### Crystals that contain caesium and their volume per atom, elastic constant C13 and shear modulus

The table lists the volume per atom, elastic constant C13 and shear modulus of 10 crystals that contain caesium. All values were calculated with PBE in the unnamed code.

```
crystal       structure  volume per atom (Å³)  C13 (GPa)  shear modulus (GPa)
CsScMo2O8         P-3m1                 20.96       9.58                   15
CsYWMoO8           P3m1                 22.62       7.65                   12
Cs5Ca2As3        I4/mmm                 40.24       8.14                   10
CsBa2AsBr2        P-6m2                 42.14       9.91                   10
CsNiCl3        P6_3/mmc                 28.23       5.91                    7
CsRbBr2          P4/mmm                 39.61       4.84                    6
Cs4PtRhF12        P-3m1                 20.28       8.31                    6
CsRbPtBr3Cl3        R3m                 33.95       5.30                    5
Cs4TiGeCl12        R-3m                 33.07       5.30                    4
Cs4PBr             R-3m                 54.33       4.90                    4
```

Crystals that contain chlorine: 3 entries, mean shear modulus 5 GPa. All others: mean shear modulus 9 GPa. The shear modulus and the elastic constant C13 tend to rise together. A higher shear modulus usually comes with a higher elastic constant C13. Not every pair fits. For CsRbBr2 the shear modulus is 6 GPa and the elastic constant C13 is 4.84 GPa. For Cs4TiGeCl12 they are 4 GPa and 5.30 GPa. The elastic constant C13 of CsRbBr2 is lower, although its shear modulus is higher.

Volumes from PBE tend to be slightly too large. So the densities are slightly too low. Some of these crystals exist only as calculations. Whether all of them can be made is not shown here.